# Calculated Young's modulus, elastic constant C13 and elastic constant C33 of crystals of space group P4/mmm

Listed below are 9 crystals of space group P4/mmm together with their Young's modulus, elastic constant C13 and elastic constant C33, as calculated with MACE-MPA-0 in MACE.

| crystal | Young's modulus (GPa) | C13 (GPa) | C33 (GPa) |
|---|---|---|---|
| Cs2IBr | 13.90 | 5.1 | 24.3 |
| CsBaI2Cl | 14.20 | 2.7 | 37.5 |
| Al2Pt | 111.36 | 99.1 | 228.5 |
| AlCu9Pt2 | 134.98 | 131.8 | 163.4 |
| Fe5Co2Pd3 | 166.42 | 153.8 | 206.1 |
| HfTaPb2O6 | 171.88 | 104.5 | 294.6 |
| Sr2SnPbO6 | 178.60 | 67.1 | 249.3 |
| TiFePd6 | 207.96 | 136.1 | 241.9 |
| Sr2HfMnO6 | 236.00 | 70.8 | 298.6 |

On the whole, the Young's modulus is higher in crystals whose elastic constant C33 is higher, although not in every case. Compare HfTaPb2O6 with TiFePd6. Although HfTaPb2O6 has the higher elastic constant C33 (294.6 GPa versus 241.9 GPa), its Young's modulus of 171.88 GPa is lower than that of TiFePd6, which is 207.96 GPa.